**Bulk moduli of crystals that contain nickel**

Calculated bulk moduli for 8 crystals that contain nickel follow. Method: MEAM, program: LAMMPS. Atomic masses were taken from the formulas. They are not calculation output.

| crystal | mean atomic mass (u) | bulk modulus (GPa) |
|---|---|---|
| MnFe3CoNi3 (P-4m2) | 57.19 | 175.7 |
| MnFe4Ni11 (Cm) | 57.75 | 178.0 |
| MnFeNi6 (Cmmm) | 57.87 | 181.2 |
| MnCo2Ni (Pmma) | 57.87 | 189.8 |
| Fe2Co3Ni2 (I4mm) | 57.98 | 189.8 |
| FeNi4 (C2/m) | 58.12 | 182.0 |
| NiPd (C2/m) | 82.56 | 187.7 |
| Ni3Pt5 (Cmm2) | 143.93 | 246.6 |

In most pairs of crystals, the one with the higher mean atomic mass also has the higher bulk modulus. An exception: FeNi4 has a higher mean atomic mass than MnCo2Ni (58.12 u, 57.87 u), while its bulk modulus of 182.0 GPa is lower than the 189.8 GPa of MnCo2Ni. Bulk modulus ranges from 175.7 GPa for MnFe3CoNi3 to 246.6 GPa for Ni3Pt5.